Calculated Fermi velocity and mean nearest-neighbour distance for crystals that contain scandium

Each of the 11 crystals that contain scandium in the table was calculated with PBEsol in the unnamed code, and the table gives the resulting Fermi velocity and mean nearest-neighbour distance.

| crystal | structure | mean Fermi velocity (×10⁵ m/s) | mean nearest-neighbour distance (Å) |
|---|---|---|---|
| Mg3Sc | Cu3Au type | 4.34 | 3.168 |
| ScAg2 | I4/mmm | 5.20 | 2.878 |
| LiSc2Rh | Heusler | 4.04 | 2.807 |
| LiSc2Ir | Heusler | 4.04 | 2.799 |
| Sc2PtIr | P4/mmm | 5.83 | 2.788 |
| ScZn2Ge | P4/mmm | 8.57 | 2.768 |
| LiSc2Co | Heusler | 3.80 | 2.749 |
| ScCu3 | I4/mmm | 5.01 | 2.657 |
| Sc2C | R-3m | 1.89 | 2.263 |
| ScTiN2 | P4/mmm | 6.63 | 2.158 |
| ScC2 | P6/mmm | 6.53 | 1.878 |

- The highest Fermi velocity in the table belongs to ScZn2Ge (8.57 ×10⁵ m/s), the lowest to Sc2C (1.89 ×10⁵ m/s).
- Within this set, there is no evident tendency linking Fermi velocity with mean nearest-neighbour distance.
- Of the crystals in the table, 3 contain lithium. Their mean Fermi velocity is 3.96 ×10⁵ m/s, against 5.50 ×10⁵ m/s for the others.